The table lists the formation energy and minimum optical phonon frequency of 14 crystals of four elements, calculated with r2SCAN in GPAW. The column of mean atomic mass follows from composition alone.

```
crystal             formation energy (eV/atom)  min. optical phonon at Γ (cm⁻¹)  mean atomic mass (u)
Cs2LiYCl6 (Fm-3m)                        -2.47                               49                  57.4
Ba2TlPCl2 (P-6m2)                        -1.60                               25                  96.8
MgZnSeS (P3m1)                           -1.23                               72                  50.2
Sc2BeP2S (P-6m2)                         -1.15                               39                  32.2
CsKMgS2 (P-4m2)                          -1.03                               34                  52.1
MgHgTeSe (R3m)                           -0.76                               32                 107.9
ZnCdTeSe (R3m)                           -0.68                               40                  96.1
ZnInCuSe3 (Cm)                           -0.64                               53                  80.1
AlGaIn2Te4 (I-42m)                       -0.41                              -36                 104.6
AlInSbP (R3m)                            -0.36                               55                  73.6
ZnBiAsSe (R3m)                           -0.33                               30                 107.1
GeSnSeS (R3m)                            -0.29                               58                  75.6
ZnSnAsP (Pmm2)                           -0.27                               72                  72.5
NbCd2SbAs4 (Pmm2)                        -0.06                               33                  92.4
```

- In most cases, a higher mean atomic mass goes with a lower minimum optical phonon frequency.
- The tendency does not hold for GeSnSeS and Sc2BeP2S. Although GeSnSeS has the higher mean atomic mass, 75.6 u compared with 32.2 u, its minimum optical phonon frequency of 58 cm⁻¹ is higher than the 39 cm⁻¹ of Sc2BeP2S.
- ZnInCuSe3 and CsKMgS2 form a further exception: ZnInCuSe3 has the higher mean atomic mass (80.1 u against 52.1 u), yet its minimum optical phonon frequency is higher than that of CsKMgS2 (53 cm⁻¹ against 34 cm⁻¹).
- The 3 crystals that contain tellurium have a mean minimum optical phonon frequency of 12 cm⁻¹, the others one of 47 cm⁻¹.

Imaginary phonon frequencies appear in the table as negative values. Their presence means that the structure is not stable in this form.